**Results for point defects in crystals that contain molybdenum: defect formation energy and maximum shift of a host atom**

Listed below are 11 point defects in crystals that contain molybdenum together with their defect formation energy and maximum shift of a host atom, as obtained from calculations with r2SCAN in VASP.

| crystal | crystal structure | defect | defect formation energy (eV) | max. shift of a host atom (Å) |
|---|---|---|---|---|
| TaW6Mo | R-3m | Mo vacancy, cell of 31 atoms | 4.25 | 0.04 |
| W2MoSi5Ge | Cm | Mo-on-W antisite (next to 3 Ge and 7 Si), cell of 27 atoms | -0.54 | 0.01 |
| Ag3Ir3W4Mo2 | Pm | Ag-on-Ir antisite (next to 2 Ag, 2 Ir, 4 Mo and 4 W), cell of 24 atoms | 2.02 | 0.06 |
| W2MoSi6 | C222 | Si-on-W antisite, cell of 36 atoms | 5.00 | 0.11 |
| MoSi4C5 | P3m1 | C-on-Si antisite (site 2 of 4), cell of 40 atoms | 4.26 | 0.20 |
| W2MoSi4Ge2 | Fmm2 | Ge-on-Si antisite (next to 4 Ge, 1 Mo, 1 Si and 4 W), cell of 27 atoms | 0.64 | 0.03 |
| AlWMo2 | Heusler | Al-on-Mo antisite, cell of 32 atoms | -0.30 | 0.05 |
| ZrMo2 | cubic Laves | Mo vacancy, cell of 23 atoms | 3.64 | 0.10 |
| MoAs | P6_3/mmc | As vacancy, cell of 31 atoms | 2.49 | 0.11 |
| Mo2AlN | P6_3/mmc | N vacancy, cell of 31 atoms | 0.81 | 0.12 |
| TaMoC2 | P-6m2 | Mo vacancy, cell of 35 atoms | 5.65 | 0.20 |

As a rule, though not without exceptions, a higher defect formation energy is accompanied by a larger maximum shift of a host atom. A counterexample is provided by the Mo vacancy in TaW6Mo and the N vacancy in Mo2AlN. The former has the higher defect formation energy, 4.25 eV as opposed to 0.81 eV, but the smaller maximum shift of a host atom, 0.04 Å as opposed to 0.12 Å.

A comparison of group means shows that the 6 crystals that contain tungsten average 0.05 Å in maximum shift of a host atom, and the others 0.15 Å. A similar defect formation energy does not imply a similar maximum shift of a host atom. For the Mo vacancy in TaW6Mo and the C-on-Si antisite in MoSi4C5, the defect formation energy is 4.25 eV and 4.26 eV, respectively, while the maximum shift of a host atom is 0.04 Å and 0.20 Å.

Each defect is taken as neutral. The energies assume that atoms are exchanged with the pure elements.